Calculated density, elastic constant C44 and Young's modulus of crystals that contain chlorine

Below are calculated density, elastic constant C44 and Young's modulus for 12 crystals that contain chlorine. The method throughout is PET-OMat-S, and the code is UPET 0.3.1. Keep in mind that the mean atomic mass is fixed by the formula and is not an output of the calculations.

```
crystal	structure	density (g/cm³)	C44 (GPa)	Young's modulus (GPa)	mean atomic mass (u)
Y2Mn2N3Cl3	P-6m2	4.0	13.1	52	43.6
SrClF	P4/nmm	3.8	23.3	60	47.4
CsSnBrCl2	P4/mmm	3.6	4.6	24	80.5
K6MnCl8	Fm-3m	1.9	7.0	22	38.2
CsLiBrCl	P4/nmm	3.3	5.0	16	63.8
NaTiNCl	R3m	3.3	25.0	95	30.1
YCl3	ReO3 type	2.2	7.3	43	48.8
BaZrPCl	R3m	4.7	20.3	51	73.7
Sr3PCl3	Pm-3m	3.0	16.0	55	57.2
CsPbCl3	cubic perovskite	3.9	5.3	25	89.3
KGeAsCl2	P-6m2	2.8	4.9	14	51.5
NaAg3Cl4	P-43m	3.6	5.4	10	61.1
```

The highest Young's modulus belongs to NaTiNCl, with 95 GPa, and the lowest Young's modulus to NaAg3Cl4, with 10 GPa. On the whole, the Young's modulus goes up as the elastic constant C44 goes up. Expect some exceptions. For NaAg3Cl4 and CsSnBrCl2 the rule breaks down. The elastic constant C44 is 5.4 GPa for NaAg3Cl4 and 4.6 GPa for CsSnBrCl2, while the Young's modulus is 10 GPa for NaAg3Cl4 and 24 GPa for CsSnBrCl2, so the Young's modulus of NaAg3Cl4 is lower. The 3 crystals that contain caesium have a mean Young's modulus of 22 GPa. The others average 45 GPa.